The table lists the band gap and effective electron mass of 9 crystals that contain tantalum, calculated with GLLB-SC in GPAW. Crystal structures were relaxed beforehand with PBEsol. Mean atomic mass: computed from the formula, independent of the calculations.

| crystal | band gap (eV) | electron mass (mₑ) | mean atomic mass (u) |
|---|---|---|---|
| TaAsO4 (Cmmm) | 1.90 | 0.5 | 53.3 |
| Ta2O5 (Pmmn) | 4.46 | 0.6 | 63.1 |
| TaNbSb2O10 (Pm) | 3.39 | 0.6 | 48.4 |
| TaPb2BiO6 (Amm2) | 3.06 | 0.7 | 90.0 |
| TaCuS3 (Pnma) | 0.95 | 0.9 | 68.1 |
| ScTa2AlO8 (P2) | 6.28 | 1.7 | 46.8 |
| YTaO4 (P2_1) | 5.50 | 1.8 | 55.6 |
| MgTa2O6 (P4_2/mnm) | 5.30 | 2.0 | 53.6 |
| YTaO4 (P2/c) | 6.66 | 2.2 | 55.6 |

The table shows a broad positive relation between effective electron mass and band gap: a larger effective electron mass usually accompanies a larger band gap. A deviation: TaCuS3 has effective electron mass 0.9 mₑ and band gap 0.95 eV, while Ta2O5 has effective electron mass 0.6 mₑ and band gap 4.46 eV. Although the effective electron mass of TaCuS3 is larger, its band gap is smaller. The effective electron mass is largest for YTaO4 (P2/c) and smallest for TaAsO4, at 2.2 mₑ and 0.5 mₑ respectively.